For 14 crystals of space group F222, we calculated the lattice parameter c, volume per atom, lattice parameter b and density of states near the Fermi level with PBE in GPAW, and the results are collected in the table below.

```
crystal	c (Å)	volume per atom (Å³)	b (Å)	DOS within 0.2 eV of the Fermi level (states/eV per atom)
TiNiSi2Ge2	8.849	14.580	8.11	0.610
TiVSi4	8.476	13.511	8.14	0.338
TaNiSi2Ge2	9.331	14.978	8.17	0.615
TiWSi4	8.573	13.930	8.31	0.329
TiTaSi4	8.630	14.476	8.35	0.263
TiSiGe	8.705	15.167	8.47	0.373
HfNbSi4	8.809	15.462	8.51	0.229
ZrNbSi4	8.832	15.612	8.53	0.230
TiVGe4	8.737	15.488	8.55	0.453
ZrHfSi4	8.955	16.459	8.67	0.318
ZrTiSi2Ge2	8.936	16.375	8.68	0.359
TiTaGe4	8.876	16.288	8.70	0.344
TiNbGe4	8.886	16.277	8.70	0.356
HfNbGe4	9.039	17.165	8.83	0.320
```

The lattice parameter c ranges from 8.476 Å for TiVSi4 to 9.331 Å for TaNiSi2Ge2. There is a clear tendency for the volume per atom to be larger in crystals whose lattice parameter c is larger. Exceptions do occur. TaNiSi2Ge2 has a larger lattice parameter c than TiTaGe4 (9.331 Å against 8.876 Å), yet its volume per atom is smaller (14.978 Å³ against 16.288 Å³). Slightly larger volumes than measured are usual for PBE, and the densities are accordingly slightly too low.